We calculate the band gap, electron affinity and ionisation energy of 7 films with (10-10) faces with HSE06@PBE in GPAW 26.7.0 and collect the values in the table below. All structures were relaxed with PBE before these calculations.

```
crystal,crystal structure,film,band gap (eV),electron affinity (eV),ionisation energy (eV)
GeC(10-10),wurtzite,"8.4 Å, H-capped",3.60,1.4,4.966
Cs2BrCl(10-10),R-3m,8.9 Å,4.31,1.8,6.066
K2PtF6(10-10),P-3m1,10.2 Å,4.67,2.8,7.428
MgTe(10-10),wurtzite,12.0 Å,3.19,3.1,6.307
AlSb(10-10),wurtzite,7.6 Å,1.69,3.5,5.222
ZnS(10-10),P6_3mc,7.8 Å,1.99,3.9,5.873
Pb3Te2Se(10-10),P-3m1,7.9 Å,1.08,4.0,5.030
```

GeC(10-10) shows the smallest electron affinity, 1.4 eV, and Pb3Te2Se(10-10) the largest, 4.0 eV. A larger band gap tends to go with a smaller electron affinity. Compare K2PtF6(10-10) with GeC(10-10): K2PtF6(10-10) has the larger band gap (4.67 eV versus 3.60 eV) but the larger electron affinity (2.8 eV versus 1.4 eV).